This table lists the ionisation energy, minimum direct gap and electron affinity of 16 sheets that contain selenium, which I calculated with PBE0@PBE in GPAW. The geometries were relaxed with r2SCAN+D3(BJ) in a separate step before I ran these calculations.

| crystal | form | ionisation energy (eV) | minimum direct gap (eV) | electron affinity (eV) |
|---|---|---|---|---|
| HfSeS | 2 layers | 6.6 | 2.5 | 4.38 |
| Bi2Se3 | single layer | 6.6 | 2.4 | 4.60 |
| Zr2Se3S | 3 layers | 6.5 | 2.1 | 4.50 |
| Hf2Se3S | single layer | 6.5 | 2.2 | 4.34 |
| Hf3Se5S | single layer | 6.5 | 3.2 | 4.24 |
| HfSe2 | single layer | 6.4 | 3.1 | 4.26 |
| ZrHf3Se8 | single layer | 6.4 | 2.1 | 4.33 |
| ZrHf4Se10 | single layer | 6.4 | 2.9 | 4.30 |
| As2Se3 | single layer | 6.3 | 3.5 | 3.02 |
| InSe | 2 layers | 6.1 | 2.9 | 3.34 |
| GaSe | 3 layers | 6.0 | 2.8 | 3.28 |
| Bi2Sb4Te3Se6 | single layer | 6.0 | 1.9 | 4.25 |
| Ga4TeSe3 | 2 layers | 5.9 | 2.7 | 3.25 |
| AlSe | 2 layers | 5.8 | 3.8 | 2.91 |
| BiSb3Te3Se3 | single layer | 5.7 | 1.9 | 4.14 |
| WSe2 | 2 layers | 5.6 | 2.7 | 3.04 |

The mean ionisation energy comes to 6.5 eV over the 4 crystals that contain sulfur, and to 6.1 eV over all others. On the whole, a higher ionisation energy goes with a larger electron affinity in this table. Compare As2Se3 with BiSb3Te3Se3. With 6.3 eV against 5.7 eV, As2Se3 has a higher ionisation energy, yet its electron affinity of 3.02 eV is smaller than the 4.14 eV of BiSb3Te3Se3.